**Exercise: ionisation energy, band gap and mean nearest-neighbour distance for a set of films that contain oxygen**

The ionisation energy, band gap and mean nearest-neighbour distance of 8 films that contain oxygen appear in the table that follows. They come from calculations with r2SCAN, carried out in VASP.

| crystal | crystal structure | film | ionisation energy (eV) | band gap (eV) | mean nearest-neighbour distance (Å) |
|---|---|---|---|---|---|
| HfSiO4(10-10) | P6_3mc | 5.1 Å | 7.967 | 5.27 | 1.69 |
| NaBrO3(001) | P2_13 | 13.3 Å | 7.094 | 4.99 | 1.80 |
| TiGeO4(010) | Cmmm | 12.9 Å | 8.116 | 1.75 | 1.86 |
| TiO2(001) | rutile | 7.4 Å | 5.945 | 1.93 | 1.87 |
| Li2O(111) | antifluorite | 5.3 Å | 4.085 | 3.33 | 1.97 |
| SrCaTi2O6(100) | I-42m | 8.1 Å | 6.405 | 2.84 | 1.99 |
| ZnSn2O3(100) | C2/m | 13.3 Å | 4.769 | 1.83 | 2.07 |
| LaCuSeO(100) | P4/nmm | 6.0 Å | 3.304 | 1.20 | 2.33 |

The largest mean nearest-neighbour distance in the table belongs to LaCuSeO(100), at 2.33 Å, and the smallest to HfSiO4(10-10), at 1.69 Å. The mean nearest-neighbour distance and the ionisation energy broadly move in opposite directions: the crystals with a larger mean nearest-neighbour distance are, for the most part, those with a lower ionisation energy.

Compare TiGeO4(010) with HfSiO4(10-10). The mean nearest-neighbour distance of TiGeO4(010) is larger (1.86 Å against 1.69 Å), while its ionisation energy is higher (8.116 eV against 7.967 eV). The mean nearest-neighbour distance hardly distinguishes TiGeO4(010) (1.86 Å) from TiO2(001) (1.87 Å), yet their ionisation energies differ markedly, at 8.116 eV and 5.945 eV.